## Table of transverse speed of sound and Poisson's ratio for crystals that contain sodium

The transverse speed of sound and Poisson's ratio of 18 crystals that contain sodium were calculated with MACE-MPA-0. The program was MACE. The results are in the table.

| crystal | transverse speed of sound (km/s) | Poisson's ratio |
|---|---|---|
| NaAuO (Cmme) | 0.9 | 0.4251 |
| Na3LiBr4 (P-43m) | 0.9 | 0.4309 |
| Na2Sn5Bi (I4/mmm) | 1.4 | 0.3513 |
| Cs4Na3LiSi2O8 (P1) | 1.6 | 0.3401 |
| Na2TeO4 (Cmcm) | 2.1 | 0.2947 |
| Rb2NaTi2AgO6 (C2) | 2.2 | 0.3484 |
| NaZrTiBiO6 (Cm) | 2.3 | 0.3099 |
| Na7LiSe4 (P-43m) | 2.5 | 0.2655 |
| KNaSb2O6 (R3) | 2.6 | 0.2517 |
| Na3InO2 (Pmmm) | 2.7 | 0.2214 |
| NaLiTa2S6 (Cmmm) | 2.7 | 0.2903 |
| BaNa3Sr2P3 (Amm2) | 2.8 | 0.2345 |
| Na3PH6O7 (R3) | 2.9 | 0.3090 |
| Na7InO4 (Cmmm) | 3.0 | 0.2505 |
| Na2Ga2SiGe3O12 (P1) | 3.4 | 0.2796 |
| NaLaHf2O6 (Cmmm) | 3.4 | 0.2643 |
| NaLaTi2O6 (Pmm2) | 3.8 | 0.2852 |
| KNaTaNbO6 (Pmmm) | 4.3 | 0.2562 |

Crystals with a higher transverse speed of sound mostly have a lower Poisson's ratio. The trend fails for NaLaTi2O6 and Na3InO2. Their transverse speed of sound values are 3.8 km/s and 2.7 km/s. Their Poisson's ratio values are 0.2852 and 0.2214. The Poisson's ratio of NaLaTi2O6 is higher, although its transverse speed of sound is higher.